Nitrogen interstitials and their calculated defect formation energy, density of states near the Fermi level and maximum shift of a host atom

Each row is one of 11 nitrogen interstitials, and the columns give the defect formation energy, density of states near the Fermi level and maximum shift of a host atom. The numbers are calculated, using r2SCAN as implemented in the unnamed plane-wave code.

| crystal | crystal structure | defect | defect formation energy (eV) | DOS within 0.4 eV of the Fermi level (states/eV per atom) | max. shift of a host atom (Å) |
|---|---|---|---|---|---|
| Ag5Pb2O6 | P-31m | N interstitial, cell of 27 atoms | 3.09 | 0.14 | 1.3 |
| In2Co3S2 | R-3m | N interstitial, cell of 29 atoms | 0.59 | 0.45 | 0.6 |
| YIr2Si2 | I4/mmm | N interstitial, cell of 26 atoms | −0.42 | 0.25 | 0.4 |
| Hf4BN3 | Pm-3m | N interstitial, cell of 33 atoms | 1.74 | 0.23 | 0.3 |
| AgMo3 | P2/m | N interstitial, cell of 25 atoms | −0.71 | 0.64 | 0.2 |
| Y3Pd4 | R-3 | N interstitial, cell of 29 atoms | −0.67 | 0.44 | 0.2 |
| ThGa | Pnma | N interstitial, cell of 33 atoms | −2.44 | 0.76 | 0.2 |
| Ta2W2Si7Ge | Cm | N interstitial, cell of 37 atoms | 1.99 | 0.24 | 0.2 |
| MnPt5P | P4/mmm | N interstitial, cell of 29 atoms | 2.81 | 0.36 | 0.1 |
| Ti7TaC4 | R3m | N interstitial, cell of 25 atoms | −4.26 | 0.47 | 0.1 |
| Ti2N | P4_2/mnm | N interstitial, cell of 25 atoms | 2.69 | 0.43 | 0.1 |

The defect formation energy and the density of states near the Fermi level mostly pull in opposite directions here. Where the defect formation energy is higher, the density of states near the Fermi level is usually lower. Not every pair fits. For the N interstitial in MnPt5P the defect formation energy is 2.81 eV and for the N interstitial in Hf4BN3 it is 1.74 eV, so the N interstitial in MnPt5P is ahead there. Its density of states near the Fermi level, however, is higher: 0.36 states/eV per atom for the N interstitial in MnPt5P, 0.23 states/eV per atom for the N interstitial in Hf4BN3.

There is a further exception when you compare the N interstitial in Ti2N with the N interstitial in YIr2Si2. The defect formation energy of the N interstitial in Ti2N is higher (2.69 eV versus −0.42 eV). Its density of states near the Fermi level is nevertheless higher, 0.43 states/eV per atom against 0.25 states/eV per atom for the N interstitial in YIr2Si2. If you scan the defect formation energy column, the top value belongs to the N interstitial in Ag5Pb2O6 with 3.09 eV and the bottom value to the N interstitial in Ti7TaC4 with −4.26 eV.